Below are 9 point defects in crystals that contain molybdenum with their density of states near the Fermi level, outward shift of the neighbours and maximum shift of a host atom, all computed with PBEsol using VASP.

```json
[
  {"crystal": "WMo3", "crystal structure": "P4/mmm", "defect": "W-on-Mo antisite (next to 4 Mo and 4 W), cell of 32 atoms", "DOS within 0.4 eV of the Fermi level (states/eV per atom)": 0.63, "mean outward shift of neighbours (Å)": 0.003, "max. shift of a host atom (Å)": 0.004},
  {"crystal": "MoN", "crystal structure": "P6_3/mmc", "defect": "Mo vacancy (site 2 of 2), cell of 31 atoms", "DOS within 0.4 eV of the Fermi level (states/eV per atom)": 0.40, "mean outward shift of neighbours (Å)": 0.004, "max. shift of a host atom (Å)": 0.091},
  {"crystal": "Zr3MoC4", "crystal structure": "R-3m", "defect": "Mo-on-Zr antisite (site 1 of 2), cell of 32 atoms", "DOS within 0.4 eV of the Fermi level (states/eV per atom)": 0.29, "mean outward shift of neighbours (Å)": -0.088, "max. shift of a host atom (Å)": 0.209},
  {"crystal": "Hf2NbMoN4", "crystal structure": "P-6m2", "defect": "Mo-on-Hf antisite, cell of 32 atoms", "DOS within 0.4 eV of the Fermi level (states/eV per atom)": 0.39, "mean outward shift of neighbours (Å)": -0.024, "max. shift of a host atom (Å)": 0.065},
  {"crystal": "TaWMo2N4", "crystal structure": "P3m1", "defect": "Mo-on-Ta antisite, cell of 32 atoms", "DOS within 0.4 eV of the Fermi level (states/eV per atom)": 0.33, "mean outward shift of neighbours (Å)": -0.010, "max. shift of a host atom (Å)": 0.018},
  {"crystal": "ReMoTe2S2", "crystal structure": "Imm2", "defect": "S-on-Re antisite, cell of 24 atoms", "DOS within 0.4 eV of the Fermi level (states/eV per atom)": 0.41, "mean outward shift of neighbours (Å)": -0.218, "max. shift of a host atom (Å)": 0.261},
  {"crystal": "TaNbAl12Mo2", "crystal structure": "Pmmm", "defect": "Al vacancy (site 3 of 6), cell of 31 atoms", "DOS within 0.4 eV of the Fermi level (states/eV per atom)": 0.30, "mean outward shift of neighbours (Å)": -0.057, "max. shift of a host atom (Å)": 0.150},
  {"crystal": "Al5CuWMo", "crystal structure": "P4/mmm", "defect": "Al-on-W antisite, cell of 32 atoms", "DOS within 0.4 eV of the Fermi level (states/eV per atom)": 0.34, "mean outward shift of neighbours (Å)": 0.013, "max. shift of a host atom (Å)": 0.072},
  {"crystal": "MoSi3C4", "crystal structure": "P3m1", "defect": "Si-on-Mo antisite, cell of 32 atoms", "DOS within 0.4 eV of the Fermi level (states/eV per atom)": 0.24, "mean outward shift of neighbours (Å)": -0.145, "max. shift of a host atom (Å)": 0.176}
]
```

A larger outward shift of the neighbours generally goes with a smaller maximum shift of a host atom here, though not in every case. An exception: the Mo vacancy in MoN has a larger outward shift of the neighbours than the Mo-on-Hf antisite in Hf2NbMoN4 (0.004 Å against -0.024 Å), yet its maximum shift of a host atom is larger (0.091 Å against 0.065 Å). The S-on-Re antisite in ReMoTe2S2 has the largest maximum shift of a host atom in the table (0.261 Å), and the W-on-Mo antisite in WMo3 has the smallest maximum shift of a host atom (0.004 Å). Crystals that contain tungsten (3 in the table) average 0.031 Å in maximum shift of a host atom, while the others average 0.159 Å.